### Calculated longitudinal speed of sound, elastic constant C13 and estimated Vickers hardness of crystals that contain arsenic

Each of the 7 crystals that contain arsenic in this table comes with its longitudinal speed of sound, elastic constant C13 and estimated Vickers hardness, as calculated with PBEsol in the unnamed code.

| crystal | longitudinal speed of sound (km/s) | C13 (GPa) | estimated Vickers hardness (GPa) |
|---|---|---|---|
| GaB3As4 (P3m1) | 6.34 | 38 | 11.8 |
| Al4SbAsP2 (R3m) | 6.12 | 38 | 5.8 |
| Al4SbAs2P (R3m) | 5.74 | 37 | 5.6 |
| Ga2AsP (P-4m2) | 5.43 | 54 | 7.2 |
| Al2InSbAs2 (P3m1) | 4.55 | 33 | 4.3 |
| AlIn2AsP2 (P3m1) | 5.05 | 39 | 5.1 |
| Al2Ga2Sb3As (R3m) | 4.54 | 29 | 4.9 |

Here longitudinal speed of sound and estimated Vickers hardness go hand in hand. Where the longitudinal speed of sound is higher, the estimated Vickers hardness is usually higher too. Compare Al4SbAsP2 with Ga2AsP. Al4SbAsP2 has a higher longitudinal speed of sound, 6.12 km/s against 5.43 km/s, and still its estimated Vickers hardness, at 5.8 GPa, is lower than that of Ga2AsP, at 7.2 GPa. Of all the crystals here, GaB3As4 has the highest longitudinal speed of sound (6.34 km/s) and Al2Ga2Sb3As the lowest (4.54 km/s).